# Calculated densities of states near the Fermi level of crystals of two elements

Here we look at 15 crystals of two elements. Their densities of states near the Fermi level, given in the table, come from calculations with PBE carried out in Elk. The calculations were done on structures relaxed beforehand with a separate method, PBEsol. The mean atomic mass is simply obtained from the formula of each crystal, not from the calculations.

| crystal | DOS within 0.2 eV of the Fermi level (states/eV per atom) | mean atomic mass (u) |
|---|---|---|
| Al3Co (Cu3Au type) | 0.369 | 34.97 |
| Nb2W3 (C2/m) | 0.496 | 147.47 |
| HfOs (CsCl type) | 0.145 | 184.36 |
| TaW4 (C2/m) | 0.375 | 183.26 |
| CdTe (rock salt) | 0.428 | 120.00 |
| YRh2 (cubic Laves) | 0.552 | 98.24 |
| Nb4N3 (I4/mmm) | 0.404 | 59.09 |
| Ge3Pb (P-4m2) | 0.114 | 106.27 |
| Zr2Cd (I4/mmm) | 0.790 | 98.29 |
| InPt3 (Cu3Au type) | 0.737 | 175.01 |
| IrRu5 (P-6m2) | 0.812 | 116.26 |
| BaPb (Cmcm) | 0.418 | 172.26 |
| Ta2C (CdI2 type) | 0.233 | 124.64 |
| NbC (NiAs type) | 0.470 | 52.46 |
| CrNi2 (Immm) | 0.937 | 56.46 |

Sorting the crystals by mean atomic mass leaves the density of states near the Fermi level scattered, so within this table the two are not clearly related.